Calculated minimum direct gaps of crystals that contain oxygen

This table holds calculated minimum direct gaps for 7 crystals that contain oxygen. The calculations used r2SCAN+D4 and were run in VASP 6.6.1. The crystal structures were relaxed beforehand with LDA. The mean atomic mass needs no calculation. It is fixed by the formula.

```
crystal,structure,mean atomic mass (u),minimum direct gap (eV)
MgZnO2,Cm,30.4,2.6
Cu3AgO2,Cmce,55.1,0.7
MgZnO2,P3m1,30.4,2.4
K2SeO,P6_3mc,43.3,1.4
MgZnO2,R-3m,30.4,4.0
SiO2,P4_12_12,20.0,6.4
Ag2SiTeO6,R3,46.7,1.0
```

SiO2 and Cu3AgO2 mark the two ends of the minimum direct gap range. The value is 6.4 eV for SiO2 and 0.7 eV for Cu3AgO2. Where the minimum direct gap is larger, the mean atomic mass is mostly lower.